Using UPET at the PET-OMAD-S level, we computed the density and volume per atom of 8 crystals of two elements. The table collects these results. Unlike the other values, the mean atomic mass needs no calculation beyond the formula.

```
crystal   structure  density (g/cm³)  mean atomic mass (u)  volume per atom (Å³)
La3Sn    Cu3Au type            7.368                 133.9                  30.2
TaMo2          Fmmm           12.884                 124.3                  16.0
Mo3Sb7        Im-3m            8.816                 114.0                  21.5
WP          WC type           12.526                 107.4                  14.2
WN         wurtzite           14.293                  98.9                  11.5
Hf2Al3         Fdd2            8.181                  87.6                  17.8
NbAs        WC type            8.142                  83.9                  17.1
Si11Ge5          Pm            3.359                  42.0                  20.8
```

In most cases, the crystal with the larger volume per atom has the lower density. A counterexample is found in Mo3Sb7 and NbAs: 21.5 Å³ against 17.1 Å³ in volume per atom, so Mo3Sb7 has the larger volume per atom, but 8.816 g/cm³ against 8.142 g/cm³ in density, so its density is higher. Mo3Sb7 ends up denser than NbAs even with the larger volume per atom. The mean atomic mass settles it: 114.0 u for Mo3Sb7 against 83.9 u for NbAs. Since density is just mean atomic mass divided by volume per atom, that difference in mass is the whole reason. No crystal in the table exceeds La3Sn in volume per atom (30.2 Å³), and none falls below WN (11.5 Å³).